**Basal-plane lattice thermal conductivity at 300 K and volume per atom across a set of crystals of space group R3m**

For 6 crystals of space group R3m we list here the basal-plane lattice thermal conductivity at 300 K and volume per atom, which were obtained from calculations with PET-OMat-S+D3(BJ), carried out in UPET.

```
crystal	basal-plane lattice thermal conductivity at 300 K (W/(m K))	volume per atom (Å³)
AlGaO3	10.5	10.5
ScAlN2	94.7	12.4
MoTeSe	27.4	21.7
WTeSe	28.3	22.2
Ga4In3P7	31.5	22.5
Ga7Sb3As4	14.6	25.4
```

No clear connection between the basal-plane lattice thermal conductivity at 300 K and the volume per atom can be made out in this table.